Below you find the maximum atomic spin moment and mean nearest-neighbour distance for 9 crystals that contain manganese. The numbers are calculated values. We used PBE in VASP 6.6.1. The mean atomic mass is listed for comparison. It is worked out from the formula alone.

```
crystal               max. spin moment of an atom (μB)  mean atomic mass (u)  mean nearest-neighbour distance (Å)
Mn3Ge (P6_3/mmc)                                 1.626                 59.36                                2.515
Mn6AlBSb (P-6)                                   2.518                 54.35                                2.297
MnPbO4 (Cmmm)                                    2.773                 54.36                                1.962
MnFeAs (P-62m)                                   3.057                 61.90                                2.427
MnAl4CoNi4 (P4mm)                                3.237                 45.66                                2.493
YMn2O4 (I4_1/a)                                  3.258                 37.54                                1.978
Mn2FeNi9 (P4/mmm)                                3.345                 57.83                                2.506
Mn2Fe2Ni7Pt5 (I-42m)                             3.591                100.49                                2.588
Mn2FeO3 (P2/m)                                   4.392                 35.62                                2.178
```

The maximum atomic spin moment spans a range from 1.626 μB for Mn3Ge to 4.392 μB for Mn2FeO3. Sort the crystals by the mean atomic mass, and the maximum atomic spin moment shows no clear pattern. Some of these crystals exist only on paper. Calculations of this kind cannot show which of them can be made.